Calculated shear modulus and volume per atom for crystals that contain nitrogen

We ran HSE06+D3(BJ) calculations in the unnamed code on 6 crystals that contain nitrogen, and what you see in the table are the resulting shear modulus and volume per atom. You get the mean atomic mass straight from the formula, so it isn't a calculated result.

| crystal | structure | shear modulus (GPa) | mean atomic mass (u) | volume per atom (Å³) |
|---|---|---|---|---|
| HgH4C3I2N | P-1 | 4.76 | 46.2 | 17.23 |
| HgH4C3Br2N | P-1 | 4.83 | 37.7 | 15.20 |
| TeH4CN2 | P2_1/c | 4.95 | 21.5 | 14.30 |
| HgH4C3NCl2 | P-1 | 5.50 | 29.6 | 13.89 |
| HgH4C3NF2 | P-1 | 7.89 | 26.6 | 9.99 |
| CuH12C4N20F2 | P4nc | 15.89 | 11.3 | 9.06 |

The shear modulus spans from 4.76 GPa for HgH4C3I2N up to 15.89 GPa for CuH12C4N20F2. So the order by volume per atom and the order by shear modulus are exact opposites.